The rows hold 8 crystals of two elements. Their net spin moment per atom and band gap are calculated values, obtained with HSE06 in VASP 6.6.1. The geometries come from an earlier relaxation with rev-vdW-DF2. The mean atomic mass was not computed. It is read off the chemical formula.

```
crystal  structure  net moment per atom (μB)  mean atomic mass (u)  band gap (eV)
CrS2         Fd-3m                     0.784                  38.7            0.0
MnCl2         C2/m                     0.000                  41.9            4.9
FeCl2         R-3m                     1.333                  42.2            0.0
CoCl2    CdI2 type                     1.000                  43.3            4.0
CoCl2         C2/m                     0.000                  43.3            3.9
MnBr2         C2/m                     0.000                  71.6            4.4
FeBr3          R-3                     1.250                  73.9            2.0
MnI2          C2/m                     0.000                 102.9            3.3
```

Of the crystals, 3 contain manganese. Their mean net spin moment per atom is 0.000 μB, against 0.873 μB for the others. Crystals with a larger band gap tend to have a smaller net spin moment per atom. CoCl2 (CdI2 type) breaks the tendency. With 4.0 eV, its band gap is larger than the 3.3 eV of MnI2. Its net spin moment per atom of 1.000 μB is larger than the 0.000 μB of MnI2.